**Shear modulus, Drude plasma energy and Debye temperature for a set of crystals that contain niobium**

We used the unnamed code with r2SCAN to calculate the shear modulus, Drude plasma energy and Debye temperature of 9 crystals that contain niobium. The table shows the values.

| crystal | shear modulus (GPa) | Drude plasma energy (eV) | elastic Debye temperature (K) |
|---|---|---|---|
| NbMo (Cmmm) | 70 | 8.18 | 359 |
| NbIr (P4/mmm) | 110 | 7.87 | 361 |
| NbRe2 (CdI2 type) | 141 | 8.33 | 390 |
| NbMoN (P3m1) | 84 | 6.74 | 444 |
| TaNbC (P3m1) | 134 | 3.37 | 469 |
| Nb2AsP (P-6m2) | 113 | 2.03 | 509 |
| ZrNbMoC2 (R3m) | 130 | 3.94 | 577 |
| TaNbN2 (P-3m1) | 224 | 4.52 | 654 |
| TiNb2N3 (P-6m2) | 198 | 2.70 | 786 |

The Drude plasma energy is highest for NbRe2 and lowest for Nb2AsP. The Drude plasma energy tends to be lower in crystals whose Debye temperature is higher. Compare TaNbN2 and TaNbC. The Debye temperature is 654 K for TaNbN2 and 469 K for TaNbC. The Drude plasma energy of TaNbN2, 4.52 eV, is nevertheless higher than that of TaNbC, 3.37 eV.